### Crystals of space group P4/mmm that contain platinum compared by elastic constant C13, volume per atom and elastic constant C44

The table lists the elastic constant C13, volume per atom and elastic constant C44 of 11 crystals of space group P4/mmm that contain platinum, all calculated with PBEsol in VASP 6.6.1.

| crystal | C13 (GPa) | volume per atom (Å³) | C44 (GPa) |
|---|---|---|---|
| K2PtI4 | 5.02 | 41.02 | 4 |
| ZnCd2Pt | 97.99 | 17.21 | 46 |
| Ga2NiPt | 178.20 | 13.30 | 54 |
| Al2Pt | 124.99 | 17.39 | 57 |
| AgPt | 158.54 | 15.72 | 61 |
| AlPt5P | 178.14 | 14.77 | 77 |
| Al2PtRh | 159.01 | 13.73 | 100 |
| NiPt2Re | 243.21 | 13.77 | 115 |
| FePt | 172.56 | 13.32 | 129 |
| NiPt2Os | 235.58 | 13.66 | 152 |
| FePt2Mo | 180.88 | 14.15 | 157 |

The largest volume per atom belongs to K2PtI4 (41.02 Å³) and the smallest to Ga2NiPt (13.30 Å³). The volume per atom and the elastic constant C13 largely run against each other: a larger volume per atom usually comes with a lower elastic constant C13. NiPt2Re and Ga2NiPt provide a counterexample. The volume per atom of NiPt2Re is larger (13.77 Å³ against 13.30 Å³), but the elastic constant C13 of NiPt2Re is higher (243.21 GPa against 178.20 GPa).